# Results for sheets that contain selenium: mean nearest-neighbour distance, band gap, energy above the bulk and work function

Below are the mean nearest-neighbour distance, band gap, energy above the bulk and work function of 10 sheets that contain selenium. They were calculated, not measured. The method was PBE+D3(BJ), and the program was VASP.

| crystal | form | mean nearest-neighbour distance (Å) | band gap (eV) | energy above the bulk (J/m²) | work function (eV) |
|---|---|---|---|---|---|
| ReSeS | 4 layers | 2.4387 | 0.000 | 0.78 | 4.207 |
| CoSe | 2 layers | 2.3042 | 0.000 | 0.71 | 4.235 |
| W4Te7Se | single layer | 2.7218 | 0.000 | 0.58 | 4.316 |
| VSe2 | 2 layers | 2.4702 | 0.000 | 0.61 | 4.993 |
| Hf2TaSe4S2 | single layer | 2.5724 | 0.000 | 0.47 | 5.002 |
| ZrHf3TeSe7 | single layer | 2.6854 | 0.000 | 0.43 | 5.017 |
| NiPSeS2 | single layer | 2.1569 | 0.000 | 0.37 | 5.038 |
| ZrHfSe6 | 2 layers | 2.5740 | 0.000 | 0.45 | 5.176 |
| TaMoSe2S2 | 2 layers | 2.4667 | 0.000 | 0.64 | 5.679 |
| HfSnSe4 | 3 layers | 2.6865 | 0.000 | 0.40 | 5.831 |

In most pairs of crystals, the one with the higher energy above the bulk has the smaller work function. TaMoSe2S2 and Hf2TaSe4S2 go against this tendency. TaMoSe2S2 has the higher energy above the bulk, 0.64 J/m² against 0.47 J/m². Yet its work function is larger, 5.679 eV against 5.002 eV.